Computed density of states near the Fermi level and maximum atomic spin moment of crystals that contain iron

For 16 crystals that contain iron, r2SCAN calculations in VASP yield the density of states near the Fermi level and maximum atomic spin moment shown in the table. We relax all structures with PBEsol before these calculations.

```
crystal      structure  DOS within 0.2 eV of the Fermi level (states/eV per atom)  max. spin moment of an atom (μB)
FeCo              P2/c                                                      0.577                             2.788
Fe6PtGe         P4/mmm                                                      0.554                             2.855
FeIr2Sn3          Cmmm                                                      0.548                             2.401
Fe3Ni2            C2/m                                                      0.817                             2.790
FeNiSbI           P3m1                                                      0.897                             2.286
GdScFe4          F-43m                                                      0.839                             6.522
AlFe3H           Pm-3m                                                      0.502                             2.414
Fe5Co4Pd          P4/m                                                      0.683                             3.037
Fe6CoNi           Amm2                                                      0.599                             2.777
Fe3Co5              Pm                                                      0.581                             2.820
FeNi6Sb         P4/mmm                                                      0.671                             3.212
Zn2Fe3Co3C2       P4mm                                                      0.654                             2.237
FeCo          I4_1/amd                                                      0.915                             2.763
Fe2CoNi           Cmcm                                                      0.553                             2.980
MnFeCo3Ni3        P4mm                                                      0.645                             3.357
Mn3Fe3Sn2         P4mm                                                      0.563                             2.988
```

FeCo (I4_1/amd) tops the table in density of states near the Fermi level with 0.915 states/eV per atom. AlFe3H sits at the bottom with 0.502 states/eV per atom. The table shows no clear relation between the density of states near the Fermi level and the maximum atomic spin moment.